# Calculated density and mean nearest-neighbour distance of crystals with the antifluorite structure

This table brings together 17 crystals with the antifluorite structure and reports their density and mean nearest-neighbour distance, which we compute with r2SCAN in the unnamed code.

| crystal | density (g/cm³) | mean nearest-neighbour distance (Å) |
|---|---|---|
| Ir2B | 17.6 | 2.296 |
| Hg2C | 12.7 | 2.599 |
| In2Au | 10.0 | 2.843 |
| In2Rh | 8.7 | 2.737 |
| Al2Pt | 8.0 | 2.556 |
| Cd2Cu | 8.0 | 2.690 |
| Ag2Te | 7.6 | 2.899 |
| Ag2Se | 7.5 | 2.768 |
| Ni2Si | 6.6 | 2.279 |
| Sn2C | 6.6 | 2.733 |
| In2Sn | 6.3 | 3.106 |
| Al2Ni | 4.2 | 2.442 |
| Al2Sn | 3.9 | 2.877 |
| Rb2Se | 3.2 | 3.485 |
| Mg2Zn | 2.9 | 2.777 |
| K2O | 2.4 | 2.756 |
| Be2Si | 2.1 | 2.288 |

Ni2Si has the smallest mean nearest-neighbour distance of the set and Rb2Se the largest, with 2.279 Å and 3.485 Å. Knowing the mean nearest-neighbour distance of a crystal here tells little about its density.